Calculated mean nearest-neighbour distance and minimum direct gap of sheets that contain tin

For 10 sheets that contain tin we calculated the mean nearest-neighbour distance and minimum direct gap with LDA, using GPAW 26.7.0, and collected the results in the table below.

```
crystal	form	mean nearest-neighbour distance (Å)	minimum direct gap (eV)
SnBiSbSe4	single layer	2.85	0.75
ScSnBiSe4	single layer	2.77	0.96
GeSnTe2	single layer	2.77	0.73
GaSnBiSe4	single layer	2.75	0.68
SnBiSbS4	single layer	2.73	0.79
SnSe2	single layer	2.69	1.07
GeSnI2F2	single layer	2.63	2.00
SnS2	parallel, S over a deeper S	2.55	1.64
ZrSn2S6	single layer	2.53	1.29
GeSnS2	single layer	2.45	1.39
```

As a rule, the mean nearest-neighbour distance is smaller where the minimum direct gap is larger. This is a tendency, not a strict law. Compare SnBiSbSe4 with GaSnBiSe4. Although SnBiSbSe4 has the larger minimum direct gap (0.75 eV, against 0.68 eV), its mean nearest-neighbour distance of 2.85 Å is larger than the 2.75 Å of GaSnBiSe4. The 4 crystals that contain bismuth have a mean minimum direct gap of 0.80 eV. The others have a mean of 1.35 eV.